# Calculated density and volume per atom of crystals of two elements

We calculated the density and volume per atom of 20 crystals of two elements with RPBE, using VASP. The results are collected in the table.

```
crystal               density (g/cm³)  volume per atom (Å³)
HfO2 (fluorite)                 10.51                  11.1
InHg (rock salt)                 8.37                  31.3
CaF2 (P4/mmm)                    2.90                  14.9
CuPt (P4/nmm)                   15.12                  14.2
MgTe (wurtzite)                  3.54                  35.6
RuSb2 (Pnnm)                     8.60                  22.2
SnO2 (rutile)                    6.46                  12.9
YN (rock salt)                   5.68                  15.1
SrCl2 (fluorite)                 2.84                  30.9
NaH (rock salt)                  1.33                  14.9
Al2Cu (antifluorite)             3.94                  16.5
BeS (zinc blende)                2.30                  14.8
CaF2 (fluorite)                  2.93                  14.7
LiHg (CsCl type)                 8.61                  20.0
CdF2 (fluorite)                  5.75                  14.5
HfC (rock salt)                 12.40                  12.8
SrBi3 (Cu3Au type)               8.73                  34.0
AgO (Cccm)                       6.55                  15.7
InAs (wurtzite)                  5.14                  30.6
Ta3Cu (I4/mmm)                  14.52                  17.3
```

- In this table, the volume per atom and the density show no clear relation.
- To obtain the density, divide the mean atomic mass by the volume per atom. If the mass is given in u and the volume in Å³, a factor of 1.6605 converts the result to g/cm³.
- The volume per atom hardly differs between InHg (31.3 Å³) and SrCl2 (30.9 Å³), while the density does: 8.37 g/cm³ for InHg, 2.84 g/cm³ for SrCl2.